## Table of band gaps for crystals that contain oxygen

This section reports the band gaps of 7 crystals that contain oxygen. The values were calculated with the unnamed plane-wave code, using HISS+SOC. These calculations start from structures relaxed with a different method, r2SCAN. The mean atomic mass listed for each crystal is fixed by its formula rather than computed.

```
crystal          structure  mean atomic mass (u)  band gap (eV)
CsTaO3    cubic perovskite                  72.4           3.41
RbTaO3    cubic perovskite                  62.9           4.02
CuPbAsO4               P-1                  58.5           3.72
KTaO3     cubic perovskite                  53.6           4.15
ZnO                    R3m                  40.7           3.41
GaCuO2                R-3m                  41.3           3.38
LaInO               P4/nmm                  89.9           0.00
```

For the crystals listed here, the band gap and the mean atomic mass appear to be unrelated. For the subset of 3 crystals that contain tantalum, the average band gap amounts to 3.86 eV, whereas the other crystals average 2.63 eV.